**Results for crystals that contain zirconium: band gap and effective hole mass**

Below are the band gap and effective hole mass of 10 crystals that contain zirconium. They were calculated with GPAW, using r2SCAN+D3(BJ).

```
crystal          band gap (eV)  hole mass (mₑ)
ZrSn3S8 (P2/m)            0.88             0.6
ZrHfSe3S (Cm)             0.76             0.3
ZrS2 (P6_3mc)             1.27             0.9
Zr2HfSe6 (R-3)            0.67             0.5
ZrMo2O8 (P-3m1)           3.55             2.9
ZrSn2Se3S3 (Cm)           0.66             0.4
Zr2HfSnS8 (Cm)            0.98             0.9
ZrHfS4 (C2/m)             1.21             0.8
ZrHf4S10 (C2/m)           1.27             0.8
ZrHfTiS6 (R3)             0.79             0.7
```

As a tendency, the band gap was larger for crystals with a larger effective hole mass. Zr2HfSnS8 was an exception when compared with ZrHf4S10. Its effective hole mass was larger, 0.9 mₑ against 0.8 mₑ, and yet its band gap was smaller, 0.98 eV against 1.27 eV. The largest band gap was found for ZrMo2O8, at 3.55 eV. The smallest band gap belonged to ZrSn2Se3S3, at 0.66 eV.